### Computed electron affinity, mean nearest-neighbour distance and band gap of films with (11-20) faces

Listed below are 14 films with (11-20) faces. For each, the electron affinity, mean nearest-neighbour distance and band gap were calculated with r2SCAN+D3(BJ)-ATM, using the unnamed code.

| crystal | crystal structure | film | electron affinity (eV) | mean nearest-neighbour distance (Å) | band gap (eV) |
|---|---|---|---|---|---|
| KCaCO3F(11-20) | P-6m2 | 7.7 Å | 1.399 | 1.76 | 4.587 |
| CuScO2(11-20) | R-3m | 8.0 Å | 1.662 | 1.87 | 2.475 |
| GaInF6(11-20) | R-3 | 12.9 Å | 5.971 | 1.89 | 4.117 |
| MgZn2O3(11-20) | P3m1 | 9.8 Å | 3.666 | 1.92 | 2.103 |
| RbBrO3(11-20) | R3m | 9.2 Å | 2.281 | 1.92 | 4.666 |
| ScInN2(11-20) | P3m1 | 5.3 Å | 3.351 | 2.05 | 1.186 |
| LaYO3(11-20) | P-3m1 | 3.8 Å | 1.241 | 2.17 | 3.276 |
| Y2O3(11-20) | P-3m1 | 5.5 Å | 1.328 | 2.18 | 2.636 |
| Ga2BSbAs2(11-20) | P3m1 | 3.9 Å | 3.808 | 2.23 | 1.526 |
| ZnAlPS(11-20) | R3m | 5.7 Å | 4.362 | 2.28 | 1.500 |
| AlGaInP3(11-20) | P3m1 | 4.0 Å | 3.606 | 2.32 | 2.309 |
| Ga2SbAs(11-20) | P3m1 | 4.2 Å | 3.748 | 2.44 | 1.753 |
| GaIn4P5(11-20) | R3m | 8.2 Å | 3.851 | 2.47 | 1.631 |
| AlInSbAs(11-20) | P3m1 | 6.6 Å | 4.284 | 2.53 | 1.046 |

RbBrO3(11-20) has the largest band gap, with 4.666 eV. AlInSbAs(11-20) has the smallest, with 1.046 eV. The mean nearest-neighbour distance mostly falls as the band gap rises. Crystals with a larger band gap usually show a smaller mean nearest-neighbour distance. AlGaInP3(11-20) and ScInN2(11-20) go against this tendency. AlGaInP3(11-20) has the larger band gap of the two (2.309 eV against 1.186 eV). Yet its mean nearest-neighbour distance is larger (2.32 Å against 2.05 Å). Another exception is the pair of Y2O3(11-20) and MgZn2O3(11-20). Y2O3(11-20) has the larger band gap, with 2.636 eV against 2.103 eV. Yet the mean nearest-neighbour distance of Y2O3(11-20) is larger, with 2.18 Å against 1.92 Å.